Using GPAW with PBE+SOC, we calculated the densities of states near the Fermi level of 6 crystals that contain platinum. The table summarises these values. All structures had first been relaxed with PBE, and the calculations were then done on those structures. The mean atomic mass is not a calculated result. It follows directly from the chemical formula.

```
crystal          DOS within 0.2 eV of the Fermi level (states/eV per atom)  mean atomic mass (u)
PdPt (P4/mmm)                                                          1.7                   151
Cu3AgPt (Cm)                                                           0.4                    99
PtRu5 (P-6m2)                                                          1.0                   117
ZnPt (P4/mmm)                                                          0.2                   130
Pt6SiGeSn (P-6)                                                        0.2                   154
PtMo (Pmma)                                                            0.8                   146
```

In this table, the mean atomic mass and the density of states near the Fermi level show no clear relation to each other.